# Calculated maximum shift of a host atom and outward shift of the neighbours of point defects in crystals that contain silicon

Here we compare 10 point defects in crystals that contain silicon. For each one the table gives the maximum shift of a host atom and outward shift of the neighbours. The values come from PET-MAD-S 1.6 calculations in UPET.

<table>
<tr><th>crystal</th><th>crystal structure</th><th>defect</th><th>max. shift of a host atom (Å)</th><th>mean outward shift of neighbours (Å)</th></tr>
<tr><td>Cr3Si</td><td>Pm-3n</td><td>Si-on-Cr antisite, cell of 32 atoms</td><td>0.03</td><td>0.01</td></tr>
<tr><td>Si3Ge2C</td><td>P3m1</td><td>Ge-on-Si antisite (next to 4 Ge), cell of 24 atoms</td><td>0.04</td><td>0.04</td></tr>
<tr><td>WSi2</td><td>I4/mmm</td><td>W-on-Si antisite, −0.5% biaxial strain in the (001) plane, cell of 27 atoms</td><td>0.06</td><td>0.03</td></tr>
<tr><td>TaW3Si8</td><td>P4/mmm</td><td>Si vacancy (next to 5 Si, 2 Ta and 3 W), cell of 23 atoms</td><td>0.13</td><td>-0.03</td></tr>
<tr><td>Ti2MoSi6</td><td>C222</td><td>Mo vacancy, cell of 35 atoms</td><td>0.14</td><td>-0.04</td></tr>
<tr><td>Si3Ge4Sn</td><td>Pmm2</td><td>Sn-on-Ge antisite (next to 2 Si and 2 Sn), cell of 32 atoms</td><td>0.14</td><td>0.13</td></tr>
<tr><td>NbPd2MoSi2</td><td>Pmn2_1</td><td>Pd vacancy (site 1 of 2), cell of 23 atoms</td><td>0.21</td><td>-0.13</td></tr>
<tr><td>PdPt5Si5Ge</td><td>P4mm</td><td>Pt vacancy (site 5 of 5), cell of 47 atoms</td><td>0.22</td><td>-0.03</td></tr>
<tr><td>Nb2Si3C5</td><td>P3m1</td><td>C vacancy (site 2 of 5), cell of 39 atoms</td><td>0.29</td><td>-0.03</td></tr>
<tr><td>Si7Sn5</td><td>Cm</td><td>Si vacancy (site 5 of 7), cell of 23 atoms</td><td>0.78</td><td>-0.23</td></tr>
</table>

The maximum shift of a host atom ranges from 0.03 Å for the Si-on-Cr antisite in Cr3Si to 0.78 Å for the Si vacancy in Si7Sn5. The table shows a trend. The outward shift of the neighbours is usually smaller in crystals whose maximum shift of a host atom is larger. An exception is the Sn-on-Ge antisite in Si3Ge4Sn against the Si-on-Cr antisite in Cr3Si: the Sn-on-Ge antisite in Si3Ge4Sn has the larger maximum shift of a host atom of the two (0.14 Å against 0.03 Å), yet its outward shift of the neighbours of 0.13 Å is larger than that of the Si-on-Cr antisite in Cr3Si (0.01 Å).